Worked example: maximum atomic spin moment and maximum gap near the Fermi level of point defects in crystals that contain oxygen

The following table contains calculated values of maximum atomic spin moment and maximum gap near the Fermi level for 12 point defects in crystals that contain oxygen. The calculations were carried out in the unnamed plane-wave code with DSH. For the relaxation of the crystal structures, which was done before these calculations, r2SCAN had been used.

\begin{tabular}{lrrrr}
\hline
crystal & crystal structure & defect & max. spin moment of an atom (μB) & max. gap near the Fermi level (eV) \\
\hline
GeNi2O4 & spinel & B-doped, cell of 28 atoms & 1.8 & 3.6 \\
InGaZnO4 & R3m & Na-doped, cell of 49 atoms & 0.6 & 2.4 \\
MgAl2O4 & spinel & Ge-doped, cell of 56 atoms & 0.3 & 4.8 \\
LiNbO3 & R3c & Pb-doped, cell of 40 atoms & 0.3 & 3.3 \\
SrSc2O4 & Cmcm & K-doped, cell of 42 atoms & 0.5 & 3.1 \\
Ag2SO3 & P2\_1/c & Sb-doped, cell of 48 atoms & 0.2 & 2.9 \\
WO3 & P6/mmm & Mn-doped, cell of 24 atoms & 2.7 & 0.7 \\
ZrO2 & Pca2\_1 & 25\% Ca & 0.8 & 2.4 \\
ScTaO4 & P2/c & 12.5\% Hf & 0.4 & 5.3 \\
CdSnO3 & R-3 & N-doped, cell of 40 atoms & 0.8 & 3.2 \\
TiZnO3 & R3c & Bi-doped, cell of 40 atoms & 0.2 & 1.7 \\
MgO2 & Pa-3 & Br-doped, cell of 48 atoms & 0.7 & 6.0 \\
\hline
\end{tabular}

The maximum gap near the Fermi level ranges from 0.7 eV for Mn-doped WO3 to 6.0 eV for Br-doped MgO2. The maximum gap near the Fermi level does not follow the maximum atomic spin moment in any clear way for the crystals listed here.